# Crystals that contain yttrium: calculated volume per atom and formation energy

The volume per atom and formation energy of 6 crystals that contain yttrium are listed below. They were computed with SIESTA, using PBE. The mean atomic mass follows directly from the formula. No calculation is needed for it.

| crystal | volume per atom (Å³) | formation energy (eV/atom) | mean atomic mass (u) |
|---|---|---|---|
| YIn3Te4 (I422) | 30.238 | -0.46 | 118.0 |
| Y3Te3N (P-62m) | 28.594 | -1.48 | 94.8 |
| YIn4N5 (R-3m) | 13.585 | -0.26 | 61.8 |
| YScN2 (Pmmn) | 13.188 | -1.99 | 40.5 |
| YNbO4 (C2/c) | 12.617 | -3.33 | 41.0 |
| LaYGa2O6 (P4/mmm) | 11.773 | -2.56 | 46.3 |

As a tendency, the formation energy is higher in crystals whose volume per atom is larger. This does not hold for every pair. YIn3Te4 does not fit the pattern when set beside YIn4N5. Its volume per atom is larger (30.238 Å³ against 13.585 Å³). Its formation energy is lower (-0.46 eV/atom against -0.26 eV/atom). At the top of the range in volume per atom stands YIn3Te4, with 30.238 Å³. At the bottom stands LaYGa2O6, with 11.773 Å³.

As is usual for PBE, the volumes are likely slightly too large and the densities slightly too low.